This table presents the lattice parameter a and density of 15 crystals with the cubic perovskite structure. The values were computed with PBEsol using VASP. The mean atomic mass given in the table is derived from the composition rather than from the calculations.

```
crystal  mean atomic mass (u)   a (Å)  density (g/cm³)
GaFeO3                     35  3.6800             5.78
CaGeO3                     32  3.7401             5.10
LuVO3                      55  3.7425             8.68
SrMnO3                     38  3.7897             5.81
LiPbF3                     54  3.8536             7.87
BaCuH3                     41  3.8538             5.92
LiNbO3                     30  3.9236             4.06
LiTaO3                     47  3.9321             6.44
KAgF3                      41  4.3038             4.25
RbHgF3                     69  4.5428             6.08
RbCdBr3                    88  5.4579             4.47
CsCdBr3                    97  5.4878             4.87
KPbCl3                     71  5.5936             3.35
LiPbBr3                    91  5.8386             3.79
KHgI3                     124  5.8938             5.03
```

Of all the entries, KHgI3 shows the largest lattice parameter a (5.8938 Å) and GaFeO3 the smallest (3.6800 Å). As a rule, those crystals whose lattice parameter a is larger also have a mean atomic mass that is higher. Not every crystal fits. LiNbO3 has a larger lattice parameter a than LuVO3 (3.9236 Å against 3.7425 Å), but a lower mean atomic mass (30 u against 55 u). KAgF3 and LiPbF3 also run against the tendency: the lattice parameter a is larger for KAgF3, at 4.3038 Å compared with 3.8536 Å, while the mean atomic mass of KAgF3, 41 u, is lower than that of LiPbF3, 54 u.